The table below lists density, lattice parameter a and band gap for 12 crystals of space group P-6m2 that contain sulfur, calculated with SCAN in VASP 6.6.1. Mean atomic mass comes from the formula alone, not from the calculations.

```
crystal  density (g/cm³)   a (Å)  mean atomic mass (u)  band gap (eV)
InPS2              4.295  3.2966                    52           0.00
InAsS2             4.644  3.4984                    63           0.00
Mg3SeS2            3.206  3.6990                    36           2.58
InBiS2             5.608  3.8679                    97           0.00
MgPbSeS            6.103  3.9365                    86           0.98
Li6CS              1.465  3.9585                    11           0.00
Ca3SeS2            2.990  4.0328                    44           2.32
Zn4Se3S            4.850  4.0592                    66           0.99
La2HS2F            5.319  4.1153                    60           2.43
Mg4Se3S            3.233  4.4374                    46           2.86
Ba3SeS2            4.511  4.5060                    93           2.46
Pb4Se3S            6.562  5.1094                   137           1.33
```

The highest density in the table belongs to Pb4Se3S (6.562 g/cm³), the lowest to Li6CS (1.465 g/cm³). There is a positive tendency between mean atomic mass and density. Where the mean atomic mass is higher, the density is mostly higher too.

Compare Ba3SeS2 with La2HS2F: mean atomic mass 93 u against 60 u, so Ba3SeS2 has the higher mean atomic mass. Its density, 4.511 g/cm³, is still lower than the 5.319 g/cm³ of La2HS2F. The volume per atom explains it. Ba3SeS2 has 34.1 Å³ per atom and La2HS2F has 18.8 Å³. That is enough to make Ba3SeS2 the less dense of the two despite its heavier atoms.